### Results for crystals of three elements: volume per atom, formation energy and band gap

For 8 crystals of three elements, the table gives the volume per atom, formation energy and band gap as we calculate them with LDA, using CP2K.

```
crystal    structure  volume per atom (Å³)  formation energy (eV/atom)  band gap (eV)
MgZnO2          Pmmn                  9.39                       −2.20           2.02
Mg5Cd2Se7       Immm                 20.75                       −0.99           0.21
Al4As3P           Pc                 21.71                       −0.53           1.43
Ga4As3P         Pmm2                 21.55                       −0.35           0.72
Zn2TeSe         R-3m                 20.09                       −0.28           0.00
HgSnSe2        P-4m2                 31.95                       −0.07           0.00
GePbAs2          R3m                 28.72                        0.13           0.00
SiPb2C2          R3m                 17.69                        1.34           0.00
```

- For the remaining crystals the mean band gap is 0.83 eV, while for the 3 that contain selenium it is 0.07 eV.
- The band gap tends to fall as the formation energy rises: where the formation energy is higher, the band gap is mostly smaller.
- Al4As3P and Mg5Cd2Se7 go against this tendency: Al4As3P has the higher formation energy (−0.53 eV/atom against −0.99 eV/atom), yet its band gap is larger, 1.43 eV against 0.21 eV.

With LDA, calculated band gaps tend to fall below measured values.